Volume per atom and density of crystals of three elements, a worked exercise

The table below lists the volume per atom and density of 13 crystals of three elements, all calculated with PET-MAD-S 1.6 in UPET.

| crystal | structure | volume per atom (Å³) | density (g/cm³) |
|---|---|---|---|
| Sr2SO | R-3m | 21.931 | 4.2 |
| Mo3AsP2 | R32 | 15.011 | 7.8 |
| Al4PtRh | P4/mmm | 17.014 | 6.6 |
| In3AuSn | Cm | 24.584 | 8.9 |
| MgCuBi | half-Heusler | 21.415 | 7.7 |
| Ti2SeS | P-6m2 | 16.000 | 5.4 |
| WMoS4 | Cmmm | 18.088 | 6.2 |
| Al3In4As7 | C2 | 25.881 | 4.9 |
| Al5InSb6 | Pm | 30.358 | 4.5 |
| RbMgH3 | cubic perovskite | 13.646 | 2.7 |
| AlBN2 | Pmn2_1 | 7.998 | 3.4 |
| Rb4PCl | P-6m2 | 35.951 | 3.1 |
| Zr8CN7 | C2/m | 12.277 | 7.1 |

Of all the crystals listed, Rb4PCl has the largest volume per atom (35.951 Å³) and AlBN2 the smallest (7.998 Å³). Setting the volume per atom against the density, we find no consistent pattern in these crystals. To obtain the density, divide the mean atomic mass by the volume per atom. If the mass is in u and the volume in Å³, the result times 1.6605 is the density in g/cm³. Taking the 3 crystals that contain indium on their own, we find a mean volume per atom of 26.941 Å³. For the remainder the mean is 17.933 Å³.